### Calculated values of volume per atom and density: crystals of space group Pm

The table lists the volume per atom and density of 9 crystals of space group Pm, calculated with RPBE in SIESTA.

| crystal | volume per atom (Å³) | density (g/cm³) |
|---|---|---|
| Al2Ga2BiAs3 | 27.047 | 4.81 |
| ZrVSiGe | 16.761 | 6.02 |
| ZrNb3Si4 | 16.294 | 6.14 |
| ZrTa3Si4 | 16.144 | 9.60 |
| Ti3PdSi4 | 15.344 | 4.90 |
| ZrV3Si4 | 14.728 | 5.02 |
| Ti3NiSi4 | 14.551 | 4.49 |
| Ru4Si3Ge | 14.341 | 8.12 |
| CoNiSiGe | 13.116 | 6.91 |

Of the crystals listed, ZrTa3Si4 has the highest density (9.60 g/cm³) and Ti3NiSi4 the lowest (4.49 g/cm³). Within this set, the volume per atom and the density vary largely independently of each other.

Density is given by the ratio of mean atomic mass to volume per atom, and with u and Å³ as units a factor of 1.6605 yields g/cm³. A similar volume per atom does not guarantee a similar density: Ti3NiSi4 and Ru4Si3Ge have a volume per atom of 14.551 Å³ and 14.341 Å³, but a density of 4.49 g/cm³ and 8.12 g/cm³. For ZrV3Si4 5.02 g/cm³, ZrNb3Si4 6.14 g/cm³, ZrTa3Si4 9.60 g/cm³, which differ only in one element taken from successive rows of the same group, the density rises each time.

RPBE usually gives volumes slightly larger than measured, and so densities slightly too low.